## Results for crystals of space group R3m that contain phosphorus: volume per atom, band gap, formation energy and density

The following table summarises volume per atom, band gap, formation energy and density for 7 crystals of space group R3m that contain phosphorus. The values were computed in CP2K at the LDA level.

\begin{tabular}{lrrrr}
\hline
crystal & volume per atom (Å³) & band gap (eV) & formation energy (eV/atom) & density (g/cm³) \\
\hline
B4AsP3 & 11.78 & 1.056 & -0.3534 & 3.7 \\
Ga4AsP3 & 20.31 & 1.180 & -0.3953 & 4.6 \\
Al4AsP3 & 20.56 & 1.236 & -0.5976 & 2.8 \\
Ga4InSbP4 & 22.29 & 0.000 & -0.2711 & 4.8 \\
AgBiPI & 25.38 & 0.000 & -0.1166 & 7.8 \\
In4AsP3 & 25.56 & 0.165 & -0.2124 & 5.1 \\
In4BiSbP2 & 29.78 & 0.000 & -0.0640 & 5.9 \\
\hline
\end{tabular}

On the whole, the formation energy is lower where the band gap is larger, although the tendency is not strict. One departure from this is found for In4AsP3 compared with Ga4InSbP4. The band gap is larger for In4AsP3 (0.165 eV against 0.000 eV), but the formation energy is higher (−0.2124 eV/atom against −0.2711 eV/atom). A mean band gap of 0.909 eV is obtained for the 4 crystals that contain arsenic, compared with 0.000 eV for the rest. Steps down the group do not change the band gap monotonically, as the series B4AsP3 1.056 eV, Al4AsP3 1.236 eV, Ga4AsP3 1.180 eV, In4AsP3 0.165 eV shows.